Calculations with LDA in CP2K gave the mean nearest-neighbour distance and density of the 16 crystals of space group Pmn2_1 listed here. The mean atomic mass was not a result of the calculations. It followed directly from the formula.

```json
[
  {"crystal": "Bi2PICl2", "mean atomic mass (u)": 107.79, "mean nearest-neighbour distance (Å)": 2.7311, "density (g/cm³)": 6.07},
  {"crystal": "CoCuSb6", "mean atomic mass (u)": 106.63, "mean nearest-neighbour distance (Å)": 2.6083, "density (g/cm³)": 7.73},
  {"crystal": "GaIn2Sb2As", "mean atomic mass (u)": 102.97, "mean nearest-neighbour distance (Å)": 2.5924, "density (g/cm³)": 5.77},
  {"crystal": "Cd2TeS", "mean atomic mass (u)": 96.12, "mean nearest-neighbour distance (Å)": 2.5805, "density (g/cm³)": 5.59},
  {"crystal": "Zn2TeSe", "mean atomic mass (u)": 84.33, "mean nearest-neighbour distance (Å)": 2.4665, "density (g/cm³)": 5.72},
  {"crystal": "In2AsP", "mean atomic mass (u)": 83.88, "mean nearest-neighbour distance (Å)": 2.5509, "density (g/cm³)": 5.31},
  {"crystal": "ZrNiGe2", "mean atomic mass (u)": 73.79, "mean nearest-neighbour distance (Å)": 2.4444, "density (g/cm³)": 7.97},
  {"crystal": "In2NCl", "mean atomic mass (u)": 69.77, "mean nearest-neighbour distance (Å)": 2.3336, "density (g/cm³)": 5.58},
  {"crystal": "SnO", "mean atomic mass (u)": 67.35, "mean nearest-neighbour distance (Å)": 2.1164, "density (g/cm³)": 6.31},
  {"crystal": "Ga2NCl", "mean atomic mass (u)": 47.23, "mean nearest-neighbour distance (Å)": 2.1397, "density (g/cm³)": 4.67},
  {"crystal": "InAlN2", "mean atomic mass (u)": 42.45, "mean nearest-neighbour distance (Å)": 1.9337, "density (g/cm³)": 5.65},
  {"crystal": "Si3Ge", "mean atomic mass (u)": 39.22, "mean nearest-neighbour distance (Å)": 2.3399, "density (g/cm³)": 3.25},
  {"crystal": "SiGeO4", "mean atomic mass (u)": 27.45, "mean nearest-neighbour distance (Å)": 1.7961, "density (g/cm³)": 5.45},
  {"crystal": "Al2NCl", "mean atomic mass (u)": 25.86, "mean nearest-neighbour distance (Å)": 2.0708, "density (g/cm³)": 2.66},
  {"crystal": "ZnSiB2C", "mean atomic mass (u)": 25.42, "mean nearest-neighbour distance (Å)": 1.8228, "density (g/cm³)": 3.50},
  {"crystal": "Ca3MgOF6", "mean atomic mass (u)": 24.96, "mean nearest-neighbour distance (Å)": 2.1305, "density (g/cm³)": 3.20}
]
```

Crystals with a higher mean atomic mass mostly had a larger mean nearest-neighbour distance as well. One exception was SnO: its mean atomic mass was higher than that of Si3Ge (67.35 u against 39.22 u), yet its mean nearest-neighbour distance was smaller (2.1164 Å against 2.3399 Å). A further case was recorded for InAlN2 and Ca3MgOF6: although the mean atomic mass of InAlN2 (42.45 u) was higher than that of Ca3MgOF6 (24.96 u), the mean nearest-neighbour distance of InAlN2 (1.9337 Å) was smaller than that of Ca3MgOF6 (2.1305 Å). For Al2NCl 2.0708 Å, Ga2NCl 2.1397 Å, In2NCl 2.3336 Å, in which one element moved down its group, the mean nearest-neighbour distance went up at every step. Bi2PICl2 had the largest mean nearest-neighbour distance in the table (2.7311 Å), and SiGeO4 had the smallest mean nearest-neighbour distance (1.7961 Å).